Crystals that contain rubidium: density and volume per atom

Calculated data: density and volume per atom of 9 crystals that contain rubidium. Method: MACE-MPA-0. Program: MACE 0.3.16. Unlike the other columns, the mean atomic mass is derived from the formula.

```
crystal      structure  density (g/cm³)  volume per atom (Å³)  mean atomic mass (u)
CsRb         CsCl type             1.89                 96.13                   109
Rb3As         P6_3/mmc             3.14                 43.78                    83
CsRbCl8             Pc             2.38                 35.09                    50
Rb3K3Ag2O2        Pmmm             3.14                 32.87                    62
Rb2ZrCl6         Fm-3m             2.71                 32.28                    53
RbK3Cd4Cl12      Im-3m             3.05                 29.34                    54
RbYS2             R-3m             3.55                 27.89                    60
Rb2KScF6         Fm-3m             3.15                 19.47                    37
RbNaTiO3          C2/c             3.64                 15.52                    34
```

The volume per atom mostly runs against the density. A higher density tends to mean a smaller volume per atom. Rb3As goes against this: its density is higher than that of Rb2ZrCl6 (3.14 g/cm³ against 2.71 g/cm³), yet its volume per atom is larger (43.78 Å³ against 32.28 Å³).

Rb3As: more volume per atom than Rb2ZrCl6, yet denser. Cause: mean atomic mass 83 u against 53 u. Density ranges from 1.89 g/cm³ for CsRb to 3.64 g/cm³ for RbNaTiO3.